### The densities of states near the Fermi level of crystals that contain niobium from calculation

For 17 crystals that contain niobium, the table gives the densities of states near the Fermi level as calculated with SCAN in VASP 6.6.1. Prior to these calculations, the structures were relaxed with r2SCAN. The column of mean atomic mass comes from the formula, not from the calculations.

| crystal | structure | mean atomic mass (u) | DOS within 0.2 eV of the Fermi level (states/eV per atom) |
|---|---|---|---|
| HfNb2 | cubic Laves | 121.43 | 1.83 |
| ZrNb2 | cubic Laves | 92.35 | 1.83 |
| Nb3Sn | Pm-3n | 99.36 | 1.38 |
| Nb6AlIn | Pm-3 | 87.40 | 1.29 |
| TaNb2AlW4 | P4/mmm | 141.14 | 0.79 |
| NbMo3 | Cmmm | 95.19 | 0.47 |
| ZrTiNb2N4 | I-4m2 | 47.62 | 0.45 |
| Nb2WMoAs4 | Pmm2 | 95.66 | 0.45 |
| HfTiNb2N4 | Pmm2 | 58.52 | 0.43 |
| ZrHfNb2N4 | Pmm2 | 63.94 | 0.42 |
| NbNi3 | I4/mmm | 67.25 | 0.39 |
| Ta3NbSi4 | Pmmm | 93.51 | 0.38 |
| TiNbWSi6 | P2 | 54.79 | 0.33 |
| Ta2Nb4CN2 | C2 | 85.95 | 0.31 |
| Hf2Nb2CN3 | Pm | 74.60 | 0.25 |
| Sr2ZrNbO6 | P4/mmm | 45.54 | 0.23 |
| RbNb2O5 | Cmmm | 43.91 | 0.21 |

In general, the mean atomic mass is higher for crystals whose density of states near the Fermi level is higher. ZrTiNb2N4 runs against this tendency: its density of states near the Fermi level is higher than that of Ta2Nb4CN2 (0.45 states/eV per atom vs. 0.31 states/eV per atom), but its mean atomic mass is lower (47.62 u vs. 85.95 u).

Not all of these crystals are necessarily accessible in practice. Some exist only on paper, and the calculations do not settle this.